Calculated with PBE in FLEUR, the effective hole mass, effective electron mass and minimum direct gap of 7 crystals of space group P-4m2 are collected in the table below. Unlike the other columns, the mean atomic mass follows directly from the formula.

```
crystal,hole mass (mₑ),electron mass (mₑ),mean atomic mass (u),minimum direct gap (eV)
RbMgScN2,1.6,0.38,37,2.1
GaBP2,0.3,0.35,36,0.3
B2PN,0.3,0.29,17,0.5
ScInN2,1.2,0.27,47,1.8
RbScCdN2,1.7,0.25,54,1.3
YGaN2,1.5,0.22,47,1.7
InBN2,0.3,0.14,38,0.7
```

Where the minimum direct gap is larger, the effective hole mass is usually larger too. ScInN2 and RbScCdN2 run against this tendency: ScInN2 has the larger minimum direct gap (1.8 eV against 1.3 eV), yet its effective hole mass is smaller, 1.2 mₑ against 1.7 mₑ. The minimum direct gap ranges from 0.3 eV for GaBP2 to 2.1 eV for RbMgScN2. The 3 crystals that contain boron have a mean minimum direct gap of 0.5 eV, the others one of 1.7 eV.